None of the numbers in this table were measured. They are the band gaps of 11 crystals that contain oxygen, computed with LAK in VASP 6.6.1. These calculations start from structures that had already been relaxed, using r2SCAN rather than the method applied here. One column is different in kind: the mean atomic mass is simply worked out from the formula of each crystal.

```
crystal             mean atomic mass (u)  band gap (eV)
Y4HfSi3O14 (R-3m)                     38          4.705
Zr3SiO8 (P-43m)                       36          4.475
GeO2 (Pccn)                           35          4.043
Sr2ZrTiO6 (Pmm2)                      41          3.104
BaSr2Sn3O9 (P-3m1)                    54          2.458
AlAgO2 (Pna2_1)                       42          1.477
Li2NbVO6 (P4/m)                       25          1.154
LiInPb2O6 (P-31m)                     63          0.253
SrTiFe2O6 (P4/mmm)                    34          0.000
HfNbSi2O8 (P2)                        38          0.000
HfVW2O8 (P-4m2)                       60          0.000
```

There is no evident pattern connecting the mean atomic mass with the band gap among these crystals. These results say nothing about whether each crystal can be made in practice, and some of the crystals exist only as calculated structures.